Results for films with (11-20) faces: ionisation energy, electron affinity and minimum direct gap

The table below lists the ionisation energy, electron affinity and minimum direct gap of 14 films with (11-20) faces, calculated with PBEsol in Quantum ESPRESSO 7.5.

\begin{tabular}{lrrrrr}
\hline
crystal & crystal structure & film & ionisation energy (eV) & electron affinity (eV) & minimum direct gap (eV) \\
\hline
SrCdF4(11-20) & R-3m & 4.0 Å & 7.2 & 2.72 & 4.5 \\
SrGeTeO6(11-20) & P312 & 7.6 Å & 6.8 & 5.24 & 1.6 \\
AlInAsP(11-20) & R3m & 4.1 Å & 5.6 & 3.72 & 2.0 \\
GaCuS2(11-20) & P3m1 & 7.5 Å & 5.2 & 4.20 & 1.0 \\
In2SbAs(11-20) & P3m1 & 4.4 Å & 5.1 & 3.64 & 1.5 \\
AlIn2As3(11-20) & P3m1 & 8.4 Å & 5.1 & 3.99 & 1.1 \\
CdPbSeS(11-20) & R3m & 6.0 Å & 5.0 & 3.61 & 1.8 \\
In2CS(11-20) & P3m1 & 7.6 Å & 5.0 & 4.47 & 0.6 \\
AlBN2(11-20) & R3m & 4.3 Å & 4.8 & 3.86 & 1.0 \\
SnPbSeS(11-20) & R3m & 12.6 Å & 4.7 & 3.52 & 1.3 \\
SiGe3(11-20) & P3m1 & 9.9 Å, H-capped & 4.5 & 3.44 & 1.3 \\
CaMg2Bi2(11-20) & P-3m1 & 9.5 Å & 4.1 & 3.50 & 0.6 \\
CaZn2Sb2(11-20) & P-3m1 & 8.8 Å & 4.0 & 3.29 & 0.8 \\
Ba2TlPCl2(11-20) & P-6m2 & 4.4 Å & 2.9 & 2.47 & 0.4 \\
\hline
\end{tabular}

Of all entries, SrCdF4(11-20) shows the largest minimum direct gap and Ba2TlPCl2(11-20) the smallest, with values of 4.5 eV and 0.4 eV. Crystals with a higher ionisation energy tend to have a larger minimum direct gap as well. One counterexample is GaCuS2(11-20), whose ionisation energy of 5.2 eV is higher than that of CdPbSeS(11-20) (5.0 eV). Its minimum direct gap of 1.0 eV is nevertheless smaller than the 1.8 eV found for CdPbSeS(11-20).